### Calculated defect formation energy, maximum shift of a host atom and outward shift of the neighbours for point defects in crystals that contain nickel

Each row is one of 12 point defects in crystals that contain nickel. The columns give the defect formation energy, maximum shift of a host atom and outward shift of the neighbours. These are calculated values (r2SCAN, the unnamed code).

```
crystal     crystal structure                                                      defect  defect formation energy (eV)  max. shift of a host atom (Å)  mean outward shift of neighbours (Å)
La2CdNiSb4              P-4m2                         Ni-on-Cd antisite, cell of 32 atoms                           0.0                            0.3                                 −0.11
Na2NiO2                  Immm                         Na-on-Ni antisite, cell of 35 atoms                           0.8                            0.3                                  0.27
TiNi5                   F-43m                  Ni vacancy (6-fold site), cell of 23 atoms                           1.4                            0.2                                 −0.13
VNi2                     Immm                          V-on-Ni antisite, cell of 27 atoms                           1.6                            0.2                                  0.01
NiPtSi2                Pmc2_1  Si vacancy (next to 4 Ni, 2 Pt and 2 Si), cell of 31 atoms                           1.2                            0.1                                  0.03
LaNiBi           half-Heusler                         Ni-on-Bi antisite, cell of 24 atoms                           3.7                            0.1                                  0.13
Mn3Co2Ni7                P2/m                  Ni vacancy (site 4 of 5), cell of 23 atoms                           2.0                            0.1                                 −0.01
MnZnNi6                P4/mmm                  Ni vacancy (site 2 of 2), cell of 31 atoms                           1.7                            0.1                                 −0.02
CaNi3O4                 Pm-3n                                Ca vacancy, cell of 31 atoms                           6.6                            0.1                                  0.01
CoNiSi4                P4/mmm                                Ni vacancy, cell of 23 atoms                           2.9                            0.1                                 −0.05
FeCoNi2B4                  Pm           Fe-on-Ni antisite (site 2 of 2), cell of 32 atoms                           0.2                            0.0                                 −0.03
Co3NiSi8                 Cmmm                  Co vacancy (site 1 of 2), cell of 23 atoms                           2.7                            0.0                                 −0.02
```

Of all crystals in the table, the Na-on-Ni antisite in Na2NiO2 has the largest outward shift of the neighbours (0.27 Å). The Ni vacancy in TiNi5 has the smallest outward shift of the neighbours (−0.13 Å). The defect formation energy does not tell you much about the outward shift of the neighbours here. We see no clear trend.

The defects are neutral. Their energies are for atoms exchanged with the pure elements.